We calculate the mean nearest-neighbour distance, electronic permittivity and formation energy of 8 crystals that contain beryllium with r2SCAN, using the unnamed plane-wave code, and collect the results below.

| crystal | structure | mean nearest-neighbour distance (Å) | electronic relative permittivity | formation energy (eV/atom) |
|---|---|---|---|---|
| Be4S3O | P-43m | 1.883 | 4.793 | −1.4764 |
| BeCdSeS | Pmm2 | 2.291 | 5.750 | −0.8476 |
| BeCd2Se2S | I-4m2 | 2.417 | 5.912 | −0.7833 |
| Be3CdSeS3 | R3m | 2.180 | 5.502 | −0.9388 |
| Mg4BeCdTe6 | Cm | 2.658 | 5.612 | −0.8570 |
| Zn3Be3Te4Se2 | P1 | 2.387 | 6.956 | −0.5902 |
| Be2InCuS4 | I-42m | 2.206 | 6.115 | −0.8984 |
| BeCd4Se5 | I-4 | 2.451 | 6.385 | −0.7801 |

Zn3Be3Te4Se2 tops the table in electronic permittivity with 6.956. Be4S3O sits at the bottom with 4.793. Crystals with a higher formation energy mostly have a higher electronic permittivity as well. One exception is BeCdSeS compared with Be2InCuS4. Its formation energy is higher (−0.8476 eV/atom against −0.8984 eV/atom), while its electronic permittivity is lower (5.750 against 6.115). Averaged over the 5 crystals that contain sulfur, the electronic permittivity is 5.614. The other crystals average 6.318.